Basal-plane thermal expansion coefficient at 300 K and elastic constant C12 for a set of crystals that contain tungsten

For 10 crystals that contain tungsten, the basal-plane thermal expansion coefficient at 300 K and elastic constant C12 below were computed with PBEsol using Quantum ESPRESSO 7.5.

```
crystal	basal-plane thermal expansion coefficient at 300 K (×10⁻⁶/K)	C12 (GPa)
CuW (P4/nmm)	4.39	230.02
WSi2 (I4/mmm)	5.87	126.12
NbW2 (I4/mmm)	4.43	179.93
WP (WC type)	4.97	148.62
TaW2Mo (P4/mmm)	4.60	224.12
WMo (P4/nmm)	4.83	196.78
WSiGe (I4mm)	6.61	135.57
WMoC2 (P-3m1)	5.80	261.17
WC (WC type)	3.55	245.86
Al5W (P6_322)	10.25	70.33
```

Broadly, elastic constant C12 and basal-plane thermal expansion coefficient at 300 K run opposite, so a higher elastic constant C12 usually means a smaller basal-plane thermal expansion coefficient at 300 K. The trend fails for WMoC2 against NbW2. With the higher elastic constant C12 (261.17 GPa against 179.93 GPa), WMoC2 has the larger basal-plane thermal expansion coefficient at 300 K (5.80 ×10⁻⁶/K against 4.43 ×10⁻⁶/K). The largest basal-plane thermal expansion coefficient at 300 K belongs to Al5W (10.25 ×10⁻⁶/K), the smallest to WC (3.55 ×10⁻⁶/K).